Mean nearest-neighbour distance and band gap for a set of crystals of space group I-4

Calculations with revTPSS in VASP were performed for 11 crystals of space group I-4, and the resulting mean nearest-neighbour distance and band gap are collected in the table below.

```
crystal    mean nearest-neighbour distance (Å)  band gap (eV)
Ga4InAs5                                  2.48           0.41
LiAgB2S4                                  2.08           2.04
ZrHfTi2O8                                 1.92           3.14
AlGa4As5                                  2.46           0.96
LiAgB2Te4                                 2.40           1.32
LiAgB2Se4                                 2.21           1.92
NiCu2PbS4                                 2.27           0.00
LiAgB2O4                                  1.68           2.52
ZrHfGe2O8                                 1.86           4.00
AlGaIn2P4                                 2.42           1.57
ZrHfSi2O8                                 1.74           4.40
```

ZrHfSi2O8 is found to have the largest band gap in the table (4.40 eV), while NiCu2PbS4 has the smallest (0.00 eV). As a rule, the crystals with the larger band gap are those with the smaller mean nearest-neighbour distance. An exception is found in AlGa4As5 and NiCu2PbS4: AlGa4As5 has the larger band gap of the two (0.96 eV against 0.00 eV), yet its mean nearest-neighbour distance is larger than that of NiCu2PbS4 (2.46 Å against 2.27 Å). The tendency is also not followed by ZrHfGe2O8 and LiAgB2O4. For ZrHfGe2O8, the band gap (4.00 eV) is larger than for LiAgB2O4 (2.52 eV), but the mean nearest-neighbour distance (1.86 Å) is larger than for LiAgB2O4 (1.68 Å). The 3 crystals that contain zirconium have a mean band gap of 3.85 eV, the others one of 1.34 eV.

Whether each of these crystals can actually be made is not established by such calculations. Some are known only on paper.